We look at 14 crystals that contain lanthanum in this table. The net spin moment per atom and volume per atom were calculated with PBE+U, using VASP 6.6.1. The mean atomic mass is listed for comparison. It is worked out from the formula alone.

| crystal | structure | net moment per atom (μB) | mean atomic mass (u) | volume per atom (Å³) |
|---|---|---|---|---|
| Li2La2V3O10 | I4/mmm | 0.2 | 35.56 | 11.83 |
| LaMnSO6 | C2/c | 0.4 | 35.77 | 12.18 |
| LaFe7O12 | Im-3 | 0.2 | 36.09 | 10.88 |
| NaLaVO4 | P4/nmm | 0.0 | 39.55 | 13.31 |
| LaMnGe2O7 | Cmme | 0.0 | 41.01 | 12.58 |
| La3ZrMn5O14 | P321 | 0.9 | 43.77 | 14.17 |
| Ba2LaCr3O9 | C2 | 0.5 | 47.57 | 12.39 |
| La2VFeO6 | P2_1/c | 0.3 | 48.06 | 12.55 |
| SrLaNiO4 | Cmcm | 0.1 | 49.89 | 13.33 |
| La3CoSnO8 | Cmcm | 0.0 | 55.57 | 15.18 |
| BaLa3Ni2O8 | Amm2 | 0.2 | 57.10 | 13.88 |
| La4TlCoO8 | Cmmm | 0.2 | 67.64 | 15.85 |
| LaGdCo4Ni6 | Pmmm | 0.1 | 73.67 | 14.12 |
| La3GdBr4O4 | P4mm | 0.6 | 79.80 | 24.21 |

Of all crystals here, La3GdBr4O4 has the largest volume per atom: 24.21 Å³. LaFe7O12 has the smallest volume per atom: 10.88 Å³. Crystals with a larger volume per atom tend to have a higher mean atomic mass as well. NaLaVO4 and Ba2LaCr3O9 break the pattern. NaLaVO4 has the larger volume per atom, at 13.31 Å³ against 12.39 Å³. Its mean atomic mass, 39.55 u, is lower than the 47.57 u of Ba2LaCr3O9. La3ZrMn5O14 against SrLaNiO4 breaks the tendency too. The volume per atom is 14.17 Å³ for La3ZrMn5O14 and 13.33 Å³ for SrLaNiO4, so La3ZrMn5O14 has the larger volume per atom. Even so, La3ZrMn5O14 has the lower mean atomic mass, with 43.77 u against 49.89 u. The volume per atom of La3ZrMn5O14 is 14.17 Å³, that of LaGdCo4Ni6 is 14.12 Å³. These are close. Yet the mean atomic mass is 43.77 u for La3ZrMn5O14 and 73.67 u for LaGdCo4Ni6.